Distance to the site's neighbours and change in volume per atom of point defects in crystals that contain oxygen

Each row gives distance to the site's neighbours and change in volume per atom for one of 11 point defects in crystals that contain oxygen. The numbers were calculated with PBEsol, using the unnamed code.

```
crystal   crystal structure                      defect  mean distance to neighbours (Å)  change in volume (%)
Ge2N2O               Cmc2_1                     6.25% P                             2.26                  1.37
NaCu7O4                C2/m   F-doped, cell of 24 atoms                             2.18                 -1.60
CoPtO2                 R-3m  Cu-doped, cell of 28 atoms                             1.95                 -0.66
In2O3                  R-3c                      25% Li                             2.18                 -3.44
La2Si2O7             P2_1/m                    12.5% Bi                             2.09                  1.78
CaGe2O5                 P-1  Ga-doped, cell of 32 atoms                             1.98                  1.43
SiO2                 rutile                    6.25% Na                             2.03                  3.00
ZrO2                 Pca2_1  Sn-doped, cell of 24 atoms                             2.15                  0.34
VO2                P4_2/mnm  La-doped, cell of 24 atoms                             2.31                 10.92
InCuO2                 R-3m                     3.12% S                             1.99                  1.69
KNbO3                  P4mm  Rb-doped, cell of 40 atoms                             2.85                  0.53
```

Rb-doped KNbO3 has the largest distance to the site's neighbours here (2.85 Å). Cu-doped CoPtO2 has the smallest (1.95 Å). In these crystals, change in volume per atom and distance to the site's neighbours do not appear to be related in any clear way.